# Band gap, density, shortest interatomic distance and c/a ratio of crystals that contain sulfur

This page collects the calculated band gap, density, shortest interatomic distance and c/a ratio of 8 crystals that contain sulfur, obtained with r2SCAN+rVV10 in the unnamed code.

| crystal | structure | band gap (eV) | density (g/cm³) | shortest distance (Å) | c/a |
|---|---|---|---|---|---|
| SnS2 | CdI2 type | 1.76 | 4.39 | 2.571 | 1.63 |
| TiS2 | CdI2 type | 0.13 | 3.22 | 2.419 | 1.68 |
| TaS2 | CdI2 type | 0.00 | 6.96 | 2.467 | 1.77 |
| SiS2 | 2H-MoS2 type | 0.00 | 2.80 | 2.359 | 3.77 |
| MoS2 | 2H-MoS2 type | 1.01 | 4.90 | 2.403 | 3.92 |
| WS2 | 2H-MoS2 type | 1.13 | 7.58 | 2.407 | 3.94 |
| GaS | P6_3/mmc | 1.86 | 3.91 | 2.328 | 4.35 |
| MoS2 | 3R-MoS2 type | 1.02 | 4.91 | 2.403 | 5.85 |

The c/a ratio ranges from 1.63 for SnS2 to 5.85 for MoS2 (3R-MoS2 type). Crystals with a larger shortest interatomic distance mostly have a smaller c/a ratio. WS2 goes against this: its shortest interatomic distance is larger than that of SiS2 (2.407 Å against 2.359 Å), yet its c/a ratio is larger (3.94 against 3.77).